This table holds calculated gap between filled and empty levels, outward shift of the neighbours, defect formation energy and maximum shift of a host atom for 9 oxygen vacancies. The calculations used r2SCAN+rVV10 and were run in the unnamed code.

```json
[
  {"crystal": "Ge2SnO6", "crystal structure": "C2", "defect": "O vacancy (site 3 of 3), cell of 35 atoms", "gap between filled and empty levels (eV)": 3.1, "mean outward shift of neighbours (Å)": -0.24, "defect formation energy (eV)": 3.43, "max. shift of a host atom (Å)": 0.3},
  {"crystal": "ScAl3O6", "crystal structure": "R3", "defect": "O vacancy (site 1 of 2), cell of 39 atoms", "gap between filled and empty levels (eV)": 2.9, "mean outward shift of neighbours (Å)": -0.01, "defect formation energy (eV)": 7.44, "max. shift of a host atom (Å)": 0.1},
  {"crystal": "Sr2GaSbO6", "crystal structure": "I4/m", "defect": "O vacancy (4-fold site), cell of 39 atoms", "gap between filled and empty levels (eV)": 2.0, "mean outward shift of neighbours (Å)": -0.01, "defect formation energy (eV)": 4.11, "max. shift of a host atom (Å)": 0.2},
  {"crystal": "ZnO", "crystal structure": "P4_2/mnm", "defect": "O vacancy, +3% biaxial strain in the (001) plane, cell of 31 atoms", "gap between filled and empty levels (eV)": 1.9, "mean outward shift of neighbours (Å)": -0.15, "defect formation energy (eV)": 4.30, "max. shift of a host atom (Å)": 0.2},
  {"crystal": "Ba3SrMo4O16", "crystal structure": "P1", "defect": "O vacancy (site 7 of 16), cell of 23 atoms", "gap between filled and empty levels (eV)": 1.7, "mean outward shift of neighbours (Å)": 0.09, "defect formation energy (eV)": 5.34, "max. shift of a host atom (Å)": 0.3},
  {"crystal": "ScZn3AlO6", "crystal structure": "R3m", "defect": "O vacancy (site 6 of 6), cell of 32 atoms", "gap between filled and empty levels (eV)": 1.4, "mean outward shift of neighbours (Å)": -0.07, "defect formation energy (eV)": 6.01, "max. shift of a host atom (Å)": 0.4},
  {"crystal": "GaInCu2O4", "crystal structure": "Pmma", "defect": "O vacancy (next to 1 Cu, 2 Ga and 1 In), cell of 31 atoms", "gap between filled and empty levels (eV)": 1.2, "mean outward shift of neighbours (Å)": -0.08, "defect formation energy (eV)": 4.15, "max. shift of a host atom (Å)": 0.8},
  {"crystal": "CoAgO2", "crystal structure": "P6_3/mmc", "defect": "O vacancy, cell of 31 atoms", "gap between filled and empty levels (eV)": 1.1, "mean outward shift of neighbours (Å)": -0.20, "defect formation energy (eV)": 3.85, "max. shift of a host atom (Å)": 0.6},
  {"crystal": "BaTi2PbO6", "crystal structure": "Imm2", "defect": "O vacancy (site 3 of 3), cell of 29 atoms", "gap between filled and empty levels (eV)": 0.3, "mean outward shift of neighbours (Å)": 0.08, "defect formation energy (eV)": 5.75, "max. shift of a host atom (Å)": 0.1}
]
```

The outward shift of the neighbours and the defect formation energy tend to increase together in this table. The O vacancy in Ba3SrMo4O16 and the O vacancy in ScAl3O6 go against this tendency. The O vacancy in Ba3SrMo4O16 has the larger outward shift of the neighbours of the two (0.09 Å against −0.01 Å). Yet its defect formation energy is lower: 5.34 eV against 7.44 eV. The defect formation energy ranges from 3.43 eV for the O vacancy in Ge2SnO6 to 7.44 eV for the O vacancy in ScAl3O6.